Calculated minimum optical phonon frequency, maximum zone-centre phonon frequency without LO shift and density for crystals of space group I-4m2 that contain sulfur

For this exercise we calculated the minimum optical phonon frequency, maximum zone-centre phonon frequency without LO shift and density of 11 crystals of space group I-4m2 that contain sulfur with MACE-MPA-0, using MACE, and collected the results in the table. Unlike the other values, the mean atomic mass needs no calculation beyond the formula.

| crystal | min. optical phonon at Γ (cm⁻¹) | max. phonon at Γ, no LO shift (cm⁻¹) | mean atomic mass (u) | density (g/cm³) |
|---|---|---|---|---|
| ZnPb2Se2S | -32 | 219.53 | 111.63 | 5.7 |
| SnSb2Te2S2 | -208 | 221.47 | 97.36 | 5.6 |
| ZnCd2Se2S | 46 | 252.99 | 80.03 | 5.0 |
| Zn3Se2S | 65 | 275.83 | 64.36 | 4.7 |
| YGeSbS4 | -178 | 240.60 | 58.79 | 4.1 |
| Y2GeS4 | -110 | 255.47 | 54.10 | 3.8 |
| ScGeSbS4 | -161 | 262.85 | 52.51 | 3.9 |
| Mg2ZnSe2S | 67 | 316.10 | 50.67 | 3.4 |
| ZrSO | -315 | 486.28 | 46.43 | 4.0 |
| Sc2GeS4 | -60 | 282.85 | 41.54 | 3.3 |
| Mg3SeS2 | 85 | 335.45 | 36.00 | 2.4 |

The density is highest for ZnPb2Se2S, at 5.7 g/cm³, and lowest for Mg3SeS2, at 2.4 g/cm³. Crystals with a higher density mostly have a higher mean atomic mass as well, although this is a tendency rather than a strict rule. The tendency does not hold for ZrSO and Y2GeS4. The density of ZrSO is higher, 4.0 g/cm³ against 3.8 g/cm³, but its mean atomic mass, 46.43 u, is lower than that of Y2GeS4, 54.10 u. Why is Y2GeS4 less dense than ZrSO when its atoms are heavier? Density is the mean atomic mass divided by the volume per atom, and the volume per atom of Y2GeS4, 23.887 Å³, is well above the 19.277 Å³ of ZrSO. That is the full explanation.

Look for negative entries in the phonon table. By convention these are imaginary frequencies, and an imaginary frequency tells us that the structure is not stable as given.